### Volume per atom and maximum zone-centre phonon frequency without LO shift computed for crystals of space group P-3m1

SIESTA 5.4.2 was used to calculate the volume per atom and maximum zone-centre phonon frequency without LO shift of 9 crystals of space group P-3m1 with WC, and the results were entered in the table.

```
crystal,volume per atom (Å³),"max. phonon at Γ, no LO shift (cm⁻¹)"
CdPb2Te3,31.51,120.16
AuSn2Bi,27.52,134.34
InAuSn2,26.02,140.22
Rb2PtC2,25.52,1796.04
CaCd2As2,23.61,192.57
K2PtC2,23.40,1799.07
AlAuSn2,23.08,310.37
CuPtSn2,19.57,226.03
AlInCu2O4,11.93,749.42
```

CdPb2Te3 showed the largest volume per atom in the table (31.51 Å³), while the smallest volume per atom, 11.93 Å³, was found for AlInCu2O4. Crystals with a larger volume per atom tended to have a lower maximum zone-centre phonon frequency without LO shift. Not every crystal followed this tendency. Rb2PtC2, with a volume per atom of 25.52 Å³, had a larger volume per atom than CuPtSn2 (19.57 Å³), yet its maximum zone-centre phonon frequency without LO shift of 1796.04 cm⁻¹ was higher than the 226.03 cm⁻¹ of CuPtSn2. Another exception was found for K2PtC2 and AlInCu2O4. Although K2PtC2 had the larger volume per atom, at 23.40 Å³ compared with 11.93 Å³ for AlInCu2O4, its maximum zone-centre phonon frequency without LO shift (1799.07 cm⁻¹) was higher than that of AlInCu2O4 (749.42 cm⁻¹). The volume per atom was almost equal for InAuSn2 (26.02 Å³) and Rb2PtC2 (25.52 Å³), whereas the maximum zone-centre phonon frequency without LO shift was distinctly different (140.22 cm⁻¹ and 1796.04 cm⁻¹).